Density, formation energy and mean nearest-neighbour distance for a set of crystals of three elements

Here we look at 11 crystals of three elements. Their density, formation energy and mean nearest-neighbour distance were calculated in GPAW with PBE, and the table below shows the results.

```
crystal      structure  density (g/cm³)  formation energy (eV/atom)  mean nearest-neighbour distance (Å)
Al3As2P         C222_1            3.198                      -0.532                                 2.43
Zr3HfC4          Pm-3m            8.051                      -0.955                                 2.35
TiSO      half-Heusler            3.805                      -1.359                                 2.39
ScAlN2            P3m1            3.305                      -1.408                                 1.95
Hf2WC3          I4/mmm           13.543                      -0.592                                 2.23
Sn3Te2Se         P-3m1            6.177                      -0.324                                 3.12
In3As2P           P3m1            5.128                      -0.247                                 2.62
MnGa2Mo         P2_1/m            8.220                      -0.043                                 2.59
GeSnSe2           R-3m            5.781                      -0.315                                 2.89
ZrTiS4           P-4m2            3.779                      -1.142                                 2.49
Cd3Te2Se          Imm2            5.521                      -0.512                                 2.74
```

As for the formation energy, the two ends of the range are marked by MnGa2Mo with -0.043 eV/atom and by ScAlN2 with -1.408 eV/atom. On the whole, the mean nearest-neighbour distance rises along with the formation energy: where the formation energy is higher, the mean nearest-neighbour distance is usually larger too.

Contrary to this tendency, MnGa2Mo has a higher formation energy than Sn3Te2Se (-0.043 eV/atom against -0.324 eV/atom), while its mean nearest-neighbour distance is smaller (2.59 Å against 3.12 Å). A further exception is Hf2WC3. Its formation energy of -0.592 eV/atom is higher than that of TiSO, which has -1.359 eV/atom, but its mean nearest-neighbour distance is smaller, at 2.23 Å compared with 2.39 Å.